Calculated minimum direct gaps of crystals that contain carbon

This table holds calculated minimum direct gaps for 14 crystals that contain carbon. The method is LDA, the program GPAW. The crystal structures come from an earlier relaxation with r2SCAN. The mean atomic mass follows directly from each formula.

| crystal | structure | minimum direct gap (eV) | mean atomic mass (u) |
|---|---|---|---|
| LiC | Immm | 3.514 | 9 |
| NaCO2 | P2_1/c | 3.298 | 17 |
| CaC2 | R-3m | 3.781 | 21 |
| CaC2 | C2/m | 2.623 | 21 |
| K2CO3 | P6_3/mmc | 3.187 | 23 |
| ZrSi4C5 | P3m1 | 0.999 | 26 |
| Si4SnC5 | P3m1 | 2.315 | 29 |
| ZnCd2C3N6 | C2/m | 2.306 | 34 |
| RbCdHCO3 | P-6m2 | 0.777 | 37 |
| SrC2 | I4/mmm | 2.377 | 37 |
| CdCN2 | R-3m | 2.271 | 38 |
| CdAgHCO3 | P-6m2 | 1.876 | 40 |
| NaAuC2N2 | R-3 | 1.305 | 45 |
| In4CO4 | Cmc2_1 | 1.075 | 59 |

The largest minimum direct gap in the table belongs to CaC2 (R-3m), 3.781 eV, the smallest to RbCdHCO3, 0.777 eV. A larger minimum direct gap tends to go with a lower mean atomic mass. Against this tendency, CdCN2 has a larger minimum direct gap than ZrSi4C5 (2.271 eV against 0.999 eV) and yet a higher mean atomic mass (38 u against 26 u). NaAuC2N2 is a further exception: its minimum direct gap is larger than that of RbCdHCO3 (1.305 eV against 0.777 eV), yet its mean atomic mass is higher (45 u against 37 u).